**Computed volume per atom and density across crystals of space group C2/m**

For 6 crystals of space group C2/m, the volume per atom and density were calculated with PBE, using VASP, and the results are collected in the table.

| crystal | volume per atom (Å³) | density (g/cm³) |
|---|---|---|
| BeTlCl2 | 27.8 | 4.247 |
| Sn2P | 24.9 | 5.973 |
| Ga | 19.2 | 6.041 |
| GeSn2N2 | 16.6 | 6.765 |
| FeCo3Ge4 | 13.6 | 7.998 |
| Fe | 11.1 | 8.385 |

Sorted by density, the crystals stand in exactly the reverse of their order by volume per atom, without exception. The highest density in this set belongs to Fe (8.385 g/cm³) and the lowest to BeTlCl2 (4.247 g/cm³).